Calculated surface energy and mean nearest-neighbour distance for films with (001) faces

Collected here are 9 films with (001) faces together with their surface energy and mean nearest-neighbour distance, as calculated in SevenNet 0.13.0 with SevenNet-l3i5.

| crystal | crystal structure | film | surface energy (J/m²) | mean nearest-neighbour distance (Å) |
|---|---|---|---|---|
| CoSbS(001) | P2_13 | 8.8 Å | 0.59 | 2.33 |
| ZrTiO4(001) | P2/c | 12.7 Å | 0.93 | 1.95 |
| NiGe(001) | Pnma | 5.8 Å | 0.97 | 2.35 |
| CoIrSiGe(001) | P2_1 | 14.3 Å | 1.34 | 2.31 |
| ZrO2(001) | P4_2/mnm | 9.7 Å | 1.46 | 2.00 |
| NiRuSi2(001) | P2_1 | 13.7 Å | 1.50 | 2.38 |
| Ta3Si2Ge4(001) | C2 | 20.0 Å | 1.55 | 2.63 |
| CoSi(001) | P2_13 | 8.8 Å | 1.56 | 2.30 |
| Zr2HfN3(001) | Immm | 4.9 Å | 2.31 | 2.20 |

Of the crystals in the table, Ta3Si2Ge4(001) has the largest mean nearest-neighbour distance, at 2.63 Å, while ZrTiO4(001) has the smallest, at 1.95 Å. In this table, the mean nearest-neighbour distance and the surface energy show no clear relation to each other. Although the mean nearest-neighbour distance of CoSbS(001) (2.33 Å) is close to that of CoIrSiGe(001) (2.31 Å), their surface energies differ clearly: 0.59 J/m² against 1.34 J/m².